**Crystals that contain sulfur: calculated band gaps**

The table below lists the band gaps of 9 crystals that contain sulfur, which I calculated with LDA in GPAW. Structural relaxation was done separately, with r2SCAN, before the calculations reported here. Mean atomic masses are taken from the formulas, not from the calculations.

```
crystal       structure  mean atomic mass (u)  band gap (eV)
HfSi3S8            C2/m                    43            0.2
Al2TeS2          I4_1md                    49            2.6
Al2TeS             Fmmm                    53            0.0
CdCu2SnS4         I-42m                    61            0.0
GaInTeS2             Cc                    75            1.5
Mg2ZnHgTe2S2       Fmm2                    79            0.8
PbS2              Fd-3m                    90            0.3
Cd3Hg3Te4S2          Pm                   126            0.0
Pb2SeS             R-3m                   131            0.2
```

I see no clear relation between band gap and mean atomic mass in this table. Mean band gap: 1.0 eV for the 5 crystals that contain tellurium, 0.2 eV for the others.